**Crystals of three elements: elastic constant C12, elastic constant C44 and longitudinal speed of sound**

The table lists the elastic constant C12, elastic constant C44 and longitudinal speed of sound of 9 crystals of three elements, as calculated with BEEF-vdW in VASP.

| crystal | structure | C12 (GPa) | C44 (GPa) | longitudinal speed of sound (km/s) |
|---|---|---|---|---|
| Ca3GeO | Pm-3m | 23 | 48 | 6.1 |
| Fe2CoGe | F-43m | 159 | 123 | 5.8 |
| Y2Sc2O | P4/mmm | 34 | 57 | 5.4 |
| InFeCo2 | Heusler | 126 | 88 | 5.1 |
| CuInS2 | P-4m2 | 29 | 33 | 4.5 |
| Fe2CoPb | F-43m | 108 | 65 | 4.0 |
| TlCuS2 | P-4m2 | 26 | 27 | 3.6 |
| AlAgTe2 | I-42d | 31 | 21 | 3.4 |
| TlAgS2 | I-42d | 37 | 18 | 3.2 |

The longitudinal speed of sound of Ca3GeO, 6.1 km/s, is the highest value in the table. At the other end, 3.2 km/s is obtained for TlAgS2. A tendency can be seen for the longitudinal speed of sound to be higher in crystals whose elastic constant C44 is higher. InFeCo2 and Ca3GeO go against this. Although the elastic constant C44 of InFeCo2 (88 GPa) is higher than that of Ca3GeO (48 GPa), a lower longitudinal speed of sound is obtained for InFeCo2: 5.1 km/s against 6.1 km/s. Averaged over the 3 crystals that contain sulfur, the longitudinal speed of sound is 3.8 km/s. For the remaining crystals, the average is 5.0 km/s.